## Point defects in crystals that contain chlorine and their computed maximum atomic spin moment and distance to the site's neighbours

We calculated maximum atomic spin moment and distance to the site's neighbours for 10 point defects in crystals that contain chlorine. The method was r2SCAN, and the program was VASP 6.6.1.

| crystal | crystal structure | defect | max. spin moment of an atom (μB) | mean distance to neighbours (Å) |
|---|---|---|---|---|
| AcCl3 | P6_3/m | 25% Sr | 0.093 | 3.056 |
| BaCl2 | fluorite | 25% K | 0.097 | 3.223 |
| Na6BrClO2 | Fm-3m | Se-doped, cell of 40 atoms | 0.129 | 3.099 |
| Na3ClO | Pm-3m | Se-doped, cell of 40 atoms | 0.135 | 3.093 |
| K2PtCl4 | P4/mmm | Sb-doped, cell of 28 atoms | 0.341 | 2.649 |
| LaB2ClO4 | P-1 | Ge-doped, cell of 32 atoms | 0.348 | 1.816 |
| CdCl2 | – | 25% Sb, sheet | 0.394 | 2.891 |
| CdHClO | P6_3mc | S-doped, cell of 32 atoms | 0.453 | 2.716 |
| VCl3 | – | 25% Mg, sheet | 1.836 | 2.475 |
| Rb3Cr2Cl9 | P6_3/mmc | Br-doped, cell of 28 atoms | 2.930 | 2.601 |

For the distance to the site's neighbours, Ge-doped LaB2ClO4 marks the low end of the table and BaCl2 with 25% K the high end. Crystals with a larger maximum atomic spin moment mostly have a smaller distance to the site's neighbours. Se-doped Na6BrClO2 and AcCl3 with 25% Sr go against the tendency. The maximum atomic spin moment is larger for Se-doped Na6BrClO2, at 0.129 μB against 0.093 μB. Its distance to the site's neighbours is still larger, at 3.099 Å against 3.056 Å. CdCl2 with 25% Sb likewise runs against the tendency when compared with Sb-doped K2PtCl4. The maximum atomic spin moment of CdCl2 with 25% Sb is 0.394 μB, which is larger than the 0.341 μB of Sb-doped K2PtCl4. Its distance to the site's neighbours, however, is 2.891 Å and thus larger than 2.649 Å.